The following table reports calculated density of states near the Fermi level and formation energy for 9 crystals of space group P4/mmm that contain ruthenium, obtained with WC in GPAW 26.7.0. The column for the mean atomic mass contains values derived from the chemical formulae, not from the calculations.

\begin{tabular}{lrrr}
\hline
crystal & mean atomic mass (u) & DOS within 0.2 eV of the Fermi level (states/eV per atom) & formation energy (eV/atom) \\
\hline
AgRu & 104.47 & 1.396 & 0.65 \\
Co2RuMo & 78.72 & 0.861 & -0.03 \\
NbCo2Ru & 77.96 & 1.032 & -0.19 \\
TaCo2Ru & 99.97 & 1.027 & -0.24 \\
TiRu2Mo & 86.49 & 0.759 & -0.26 \\
TiTaRu2 & 107.74 & 0.789 & -0.52 \\
Al3CuRu2 & 57.77 & 0.376 & -0.56 \\
Al3AuRu2 & 80.01 & 0.237 & -0.63 \\
Al3PtRu2 & 79.69 & 0.483 & -0.80 \\
\hline
\end{tabular}

With a formation energy of 0.65 eV/atom, AgRu stands at the upper end of the range, while Al3PtRu2, at -0.80 eV/atom, marks the lower end. For the majority of entries, a crystal whose formation energy is higher than that of another also has a higher density of states near the Fermi level. This trend is not without exceptions. Co2RuMo has a higher formation energy than NbCo2Ru (-0.03 eV/atom against -0.19 eV/atom), yet its density of states near the Fermi level is lower (0.861 states/eV per atom against 1.032 states/eV per atom).